Computed maximum atomic spin moment, band gap, minimum optical phonon frequency and volume per atom, crystals of space group Fm-3m

For 7 crystals of space group Fm-3m, the table gives the maximum atomic spin moment, band gap, minimum optical phonon frequency and volume per atom as calculated with r2SCAN in the unnamed plane-wave code.

```
crystal    max. spin moment of an atom (μB)  band gap (eV)  min. optical phonon at Γ (cm⁻¹)  volume per atom (Å³)
Ti3Sn                                  1.30          0.000                           165.56                  17.9
Ba2NiMoO6                              1.68          2.109                           124.83                  13.0
Ba2TaRuO6                              0.68          0.000                           123.36                  13.3
Ba2ScRuO6                              1.74          0.655                           121.37                  13.5
Cs2NaMoF6                              1.72          3.036                            75.57                  17.2
Sr2ScRuO6                              1.76          0.602                          -128.73                  12.7
Ca2ScRuO6                              1.76          0.557                          -222.99                  12.3
```

In most cases, a larger maximum atomic spin moment goes together with a lower minimum optical phonon frequency. One departure is seen for Ti3Sn, whose maximum atomic spin moment of 1.30 μB is larger than the 0.68 μB of Ba2TaRuO6, while its minimum optical phonon frequency of 165.56 cm⁻¹ is higher than the 123.36 cm⁻¹ of Ba2TaRuO6. A mean minimum optical phonon frequency of -76.78 cm⁻¹ holds for the 3 crystals that contain scandium, against 122.33 cm⁻¹ for the remaining ones. A negative value in this table stands for an imaginary phonon frequency, which means the structure is not stable in this form.